### Calculated band gap and ionisation energy of single layers that contain bromine

The table below lists the band gap and ionisation energy of 11 single layers that contain bromine, which we calculate with PW91 in GPAW.

| crystal | band gap (eV) | ionisation energy (eV) |
|---|---|---|
| Mg3BrCl5 | 5.59 | 8.0 |
| Mg3Br4Cl2 | 5.08 | 7.7 |
| Mg3Br5Cl | 4.85 | 7.5 |
| MgBr2 | 4.78 | 7.5 |
| Mg2PbBr6 | 3.40 | 6.9 |
| Mg2GeBr6 | 3.13 | 6.6 |
| Mg2SnBr6 | 2.98 | 6.5 |
| SnBr2 | 2.17 | 6.6 |
| BiSBr | 1.70 | 6.8 |
| GaSBr | 1.47 | 6.5 |
| CrSBr | 0.51 | 5.9 |

As a rule, where the ionisation energy is higher, the band gap is larger too. Compare BiSBr with Mg2SnBr6: BiSBr has the higher ionisation energy, 6.8 eV against 6.5 eV, while its band gap of 1.70 eV is smaller than the 2.98 eV of Mg2SnBr6.

Averaging the ionisation energy gives 7.7 eV over the 3 crystals that contain chlorine and 6.7 eV over the others. The ionisation energy ranges from 5.9 eV for CrSBr to 8.0 eV for Mg3BrCl5.